# Surface energy and mean nearest-neighbour distance computed for films with (110) faces

For 11 films with (110) faces we calculated the surface energy and mean nearest-neighbour distance with SevenNet-l3i5, using SevenNet, and the results are collected in the table below.

\begin{tabular}{lrrrr}
\hline
crystal & crystal structure & film & surface energy (J/m²) & mean nearest-neighbour distance (Å) \\
\hline
PbSe(110) & rock salt & 6.5 Å & 0.5 & 3.01 \\
CdO(110) & rock salt & 5.1 Å & 1.2 & 2.32 \\
TiZn(110) & CsCl type & 8.8 Å & 1.3 & 2.77 \\
MgSc2Al(110) & Heusler & 4.9 Å & 0.9 & 2.96 \\
IrO2(110) & I4\_1/amd & 8.2 Å & 1.2 & 1.95 \\
Co(110) & fcc & 3.7 Å & 2.4 & 2.30 \\
Al2NiRh(110) & P4/mmm & 6.2 Å & 1.6 & 2.51 \\
VNi2(110) & Immm & 10.2 Å & 1.8 & 2.48 \\
TiPd(110) & Pmma & 9.6 Å & 1.3 & 2.62 \\
GaP(110) & zinc blende & 5.8 Å & 0.7 & 2.36 \\
W(110) & bcc & 11.3 Å & 3.3 & 2.70 \\
\hline
\end{tabular}

W(110) stands out with the highest surface energy, 3.3 J/m², whereas the lowest value, 0.5 J/m², is found for PbSe(110). Sorting the crystals by mean nearest-neighbour distance gives no clear ordering of the surface energy. A similar mean nearest-neighbour distance, 2.32 Å for CdO(110) and 2.30 Å for Co(110), does not mean a similar surface energy here: the values are 1.2 J/m² and 2.4 J/m².